This table covers densities of states near the Fermi level for 18 crystals that contain rhodium. The numbers come from calculations. They were run in Quantum ESPRESSO 7.5 with PBE. Before these calculations, the structures were relaxed. The method for that step was PBEsol. One column is not computed: the mean atomic mass. It is taken from the formula.

```
crystal    structure  mean atomic mass (u)  DOS within 0.2 eV of the Fermi level (states/eV per atom)
RhIr2Mo         P3m1                   146                                                      0.910
LaInRh2Bi       I4mm                   134                                                      0.711
LaInRh2Pb       I4mm                   133                                                      0.592
Co2PtRh         R-3m                   104                                                      1.183
RhRu3          P-6m2                   102                                                      0.820
Cu6RhIr        P-6m2                    85                                                      0.889
Cu2AgRh       P4/mmm                    84                                                      0.602
CuRh            P3m1                    83                                                      1.048
CoRh            R-3m                    81                                                      1.405
CoRh            P3m1                    81                                                      1.264
Co2RhRu         P3m1                    80                                                      1.040
Co2RhMo         P3m1                    79                                                      1.122
MnRh       CsCl type                    79                                                      0.745
Cu3Rh           Cmme                    73                                                      0.709
Co4Rh           R-3m                    68                                                      1.214
Al5CoRh4        P4/m                    61                                                      0.303
Al3CoNiRh       P3m1                    50                                                      0.636
RhO2          rutile                    45                                                      0.604
```

In this set, the mean atomic mass does not follow the density of states near the Fermi level in any clear way. Compare LaInRh2Pb with Cu2AgRh. The density of states near the Fermi level is almost equal, 0.592 states/eV per atom against 0.602 states/eV per atom. The mean atomic mass is not: 133 u against 84 u.